# Films with (11-20) faces compared by work function, net spin moment per atom and density of states near the Fermi level

The table lists work function, net spin moment per atom and density of states near the Fermi level for 14 films with (11-20) faces, calculated with r2SCAN in VASP. Before these calculations, the structures were relaxed with PBEsol.

| crystal | crystal structure | film | work function (eV) | net moment per atom (μB) | DOS within 0.2 eV of the Fermi level (states/eV per atom) |
|---|---|---|---|---|---|
| CoNi(11-20) | WC type | 8.6 Å | 4.412 | 1.299 | 0.96 |
| NiPd(11-20) | WC type | 8.0 Å | 4.534 | 0.627 | 0.92 |
| FeNiPt(11-20) | P3m1 | 5.3 Å | 4.620 | 1.393 | 0.78 |
| CoCuPt(11-20) | P3m1 | 4.0 Å | 4.710 | 0.842 | 0.77 |
| NiCu(11-20) | – | 7 Å, Cu at the surface | 4.325 | 0.240 | 0.75 |
| CoRh(11-20) | R-3m | 5.2 Å | 4.393 | 1.560 | 0.72 |
| CoNiCu(11-20) | P3m1 | 6.2 Å | 4.413 | 0.877 | 0.71 |
| FeNi(11-20) | WC type | 4.9 Å | 4.230 | 1.888 | 0.64 |
| SrMn2P2(11-20) | P-3m1 | 5.7 Å | 3.015 | 1.186 | 0.49 |
| MnSb(11-20) | NiAs type | 6.0 Å | 4.407 | 1.819 | 0.41 |
| Al3Co(11-20) | R-3m | 4.2 Å | 4.213 | 0.381 | 0.40 |
| SrMn2As2(11-20) | P-3m1 | 4.0 Å | 3.180 | 1.604 | 0.38 |
| CrCuSe2(11-20) | R3m | 5.5 Å | 5.180 | 0.750 | 0.36 |
| Cr2SbTe(11-20) | P-6m2 | 4.0 Å | 4.662 | 1.750 | 0.36 |

For these crystals, the net spin moment per atom and the density of states near the Fermi level show no evident connection. FeNi(11-20) tops the table in net spin moment per atom with 1.888 μB, while NiCu(11-20) comes last with 0.240 μB.